**Table of distance to the site's neighbours, change in volume per atom and maximum gap near the Fermi level for point defects in crystals that contain oxygen**

The table lists the distance to the site's neighbours, change in volume per atom and maximum gap near the Fermi level of 13 point defects in crystals that contain oxygen. I calculated all values with PBE in Quantum ESPRESSO 7.5.

```
crystal     crystal structure                                                             defect  mean distance to neighbours (Å)  change in volume (%)  max. gap near the Fermi level (eV)
ScAlO3                    R3c                                         Cd-doped, cell of 40 atoms                            2.230                 4.765                               4.308
MgO                 rock salt                                         Cl-doped, cell of 54 atoms                            2.376                 4.566                               4.191
HfO2                 P4_2/nmc  Si-doped, −3% biaxial strain in the (001) plane, cell of 24 atoms                            1.695                -1.992                               4.035
ZrO2                     Ccce                   12.5% F, +1.5% biaxial strain in the (110) plane                            2.235                 0.809                               3.795
Zr3HfO8                  Pmm2                                          F-doped, cell of 24 atoms                            2.245                 0.909                               3.357
GeO2                   P3_121                                         Br-doped, cell of 27 atoms                            2.461                 9.679                               2.542
KNbO3                     R3m                                                              25% W                            1.957                -3.654                               1.501
Sr3Ti2SnO9             P4/mmm                                          N-doped, cell of 30 atoms                            2.026                 0.711                               1.318
BaZrO3       cubic perovskite                                         Bi-doped, cell of 40 atoms                            2.221                 1.495                               1.270
MgZnO2                   P3m1                                                            4.17% N                            1.993                 0.102                               1.141
In2O3                    R-3c                                         Sn-doped, cell of 30 atoms                            2.145                 0.851                               0.643
KLaTi2O6                 Amm2                                          P-doped, cell of 30 atoms                            2.432                10.069                               0.479
MgZn3O4                 Pm-3m                                         Sb-doped, cell of 32 atoms                            2.295                 5.763                               0.434
```

In this table, the change in volume per atom and the maximum gap near the Fermi level show no clear relation. In this set, Cd-doped ScAlO3 has the largest maximum gap near the Fermi level and Sb-doped MgZn3O4 the smallest maximum gap near the Fermi level, with values of 4.308 eV and 0.434 eV.